## Table of films with (0001) faces with their surface energy and work function

Below you'll find surface energy and work function for 12 films with (0001) faces. These are calculated values (PBEsol, run in the unnamed plane-wave code).

```
crystal         crystal structure    film  surface energy (J/m²)  work function (eV)
HfNi3(0001)                  R-3m  12.7 Å                  2.413               4.653
Pd2Rh(0001)             CdI2 type   6.7 Å                  1.701               5.222
Fe3Sn(0001)              P6_3/mmc   8.5 Å                  1.692               4.638
TiNiO3(0001)                  R-3  18.1 Å                  1.513               6.735
MoSiSn(0001)               P3_212   9.3 Å                  1.444               4.356
Pt2Si3(0001)             P6_3/mmc   6.0 Å                  1.371               4.273
Ga3Pt2(0001)                P-3m1  21.0 Å                  1.237               4.487
Pr(0001)                      hcp   8.3 Å                  1.001               3.529
Pt2Sn3(0001)             P6_3/mmc  19.5 Å                  0.888               4.000
BaMo3Te3(0001)             P6_3/m   9.1 Å                  0.818               3.467
Sr3MnN3(0001)              P6_3/m   7.8 Å                  0.665               2.729
Mg3Sn(0001)              P6_3/mmc   7.7 Å                  0.570               3.659
```

As a rule, a higher surface energy goes along with a larger work function in this table, though it doesn't hold for every pair. HfNi3(0001) and TiNiO3(0001) go against it. The surface energy of HfNi3(0001) is higher than that of TiNiO3(0001) (2.413 J/m² and 1.513 J/m²), but the work function of HfNi3(0001) is smaller: 4.653 eV compared with 6.735 eV. At the top end for surface energy is HfNi3(0001) with 2.413 J/m². At the bottom is Mg3Sn(0001) with 0.570 J/m².